## Calculated mean nearest-neighbour distance, Debye temperature and bulk modulus of crystals of space group R3

We calculated the mean nearest-neighbour distance, Debye temperature and bulk modulus of 8 crystals of space group R3 using PET-MAD-S 1.6 as implemented in UPET 0.3.1. The table below collects the values.

\begin{tabular}{lrrr}
\hline
crystal & mean nearest-neighbour distance (Å) & elastic Debye temperature (K) & bulk modulus (GPa) \\
\hline
Hf3Si3N8 & 1.80 & 481 & 153.5 \\
Mg3Zn3Se2S4 & 2.39 & 312 & 61.1 \\
AlGa2InS6 & 2.40 & 345 & 93.0 \\
Ag3SCl & 2.54 & 140 & 41.1 \\
Al3Pd4Pb & 2.58 & 297 & 127.0 \\
Ag3SBr & 2.58 & 140 & 38.5 \\
Ag3SI & 2.64 & 142 & 40.8 \\
K6NbPSe8 & 2.68 & 130 & 17.0 \\
\hline
\end{tabular}

Broadly, the crystals with the higher Debye temperatures were also those with the higher bulk moduli. One exception was Mg3Zn3Se2S4 compared with Al3Pd4Pb. Its Debye temperature was higher, at 312 K versus 297 K, but its bulk modulus, at 61.1 GPa, was lower than the 127.0 GPa of Al3Pd4Pb.

No crystal in the table exceeded the bulk modulus of Hf3Si3N8, which came to 153.5 GPa, and none fell below the 17.0 GPa of K6NbPSe8. Averaged over the 3 crystals that contain silver, the bulk modulus came to 40.1 GPa. For the others it was 90.3 GPa. The series Ag3SCl 41.1 GPa, Ag3SBr 38.5 GPa, Ag3SI 40.8 GPa replaced one element by the next one down its group, but the bulk modulus did not change in one direction only.